This table holds calculated densities for 15 crystals of two elements. The calculations were done in VASP at the PBE level. One column, the mean atomic mass, comes from the formula rather than from the calculations.

```
crystal     structure  density (g/cm³)  mean atomic mass (u)
Bi4C            Im-3m             9.97                 169.6
Ta4Ga            Cmmm            13.45                 158.7
VIr3       Cu3Au type            18.46                 156.9
InSb3      Cu3Au type             7.16                 120.0
Nb2Br          P4/mmm             7.38                  88.6
ZrBr3           Fm-3m             6.01                  82.7
GeBr          WC type             5.21                  76.3
NaRu          WC type             6.22                  62.0
Na6Hf           Fm-3m             2.10                  45.2
Si2As    antifluorite             3.76                  43.7
NbC4            Im-3m             3.93                  28.2
MgS          P4_2/mnm             1.95                  28.2
Mg5O            P-6m2             2.08                  22.9
SiC              P3m1             3.17                  20.0
MgO5           P4/mmm             2.83                  17.4
```

The density ranges from 1.95 g/cm³ for MgS to 18.46 g/cm³ for VIr3. If one sorts the crystals by mean atomic mass, the density mostly increases along with it: a higher mean atomic mass tends to come with a higher density. Compare MgS with MgO5. The mean atomic mass of MgS is higher (28.2 u against 17.4 u), while its density is lower (1.95 g/cm³ against 2.83 g/cm³), contrary to the tendency. Why is MgS less dense than MgO5 when its atoms are heavier? Density is the mean atomic mass divided by the volume per atom, and the volume per atom of MgS is 24.1 Å³, compared with 10.2 Å³ for MgO5. The larger volume more than makes up for the greater mass. We also find the tendency broken for Na6Hf relative to NbC4. Even though the mean atomic mass of Na6Hf is higher (45.2 u, against 28.2 u for NbC4), the computed density of Na6Hf, 2.10 g/cm³, is lower than the 3.93 g/cm³ obtained for NbC4. Na6Hf is less dense than NbC4 even though its atoms are heavier. The reason is that they take up more room, with a volume per atom of 35.7 Å³ against 11.9 Å³, and density is the mean atomic mass divided by the volume per atom.